## Maximum gap near the Fermi level and distance to the site's neighbours of point defects in crystals that contain molybdenum

This table holds calculated maximum gap near the Fermi level and distance to the site's neighbours for 6 point defects in crystals that contain molybdenum. The method was PBE, and the program was Quantum ESPRESSO 7.5.

| crystal | crystal structure | defect | max. gap near the Fermi level (eV) | mean distance to neighbours (Å) |
|---|---|---|---|---|
| MoS2 | – | W-doped, sheet, cell of 36 atoms | 1.7 | 2.41 |
| MoSeS | – | 8.33% Cl, sheet | 1.4 | 2.51 |
| Mo2TeSeS2 | – | 25% As, sheet | 1.1 | 2.58 |
| MoTeS | – | 25% P, sheet | 0.3 | 2.40 |
| WMoO6 | P4/nmm | Ta-doped, cell of 32 atoms | 0.3 | 1.94 |
| W3MoO12 | P4mm | Ta-doped, cell of 32 atoms | 0.2 | 1.94 |

Where the maximum gap near the Fermi level is larger, the distance to the site's neighbours is mostly larger too. W-doped MoS2 and Mo2TeSeS2 with 25% As go against this tendency. The maximum gap near the Fermi level of W-doped MoS2 is 1.7 eV and that of Mo2TeSeS2 with 25% As is 1.1 eV, but the distance to the site's neighbours of W-doped MoS2, 2.41 Å, is smaller than that of Mo2TeSeS2 with 25% As, 2.58 Å.